# Calculated values of elastic constant C33 and bulk modulus for crystals of four elements

The following table gives the elastic constant C33 and bulk modulus for 9 crystals of four elements. These values come from SevenNet-l3i5 calculations carried out in SevenNet 0.13.0.

```
crystal      structure  C33 (GPa)  bulk modulus (GPa)
Zr3WMo2N6         P3m1      559.0                 278
La3Al2RuO9      P4/mmm      277.9                 187
Mg2HfGeO6           R3      220.2                 147
Ba3TaPb2O9      P4/mmm      162.7                 106
Ca3TiP2C         P-6m2      100.7                  68
AlGa4SbAs4       I-4m2       80.5                  58
In6Sb3As2P        P31m       71.0                  43
CsKHCl            P4mm       22.3                  16
Cs4NbGaBr12       R-3m       10.5                   7
```

Sorted by elastic constant C33, the crystals appear in exactly the same order as when sorted by bulk modulus. Zr3WMo2N6 has the highest elastic constant C33 in the table, and Cs4NbGaBr12 has the lowest elastic constant C33.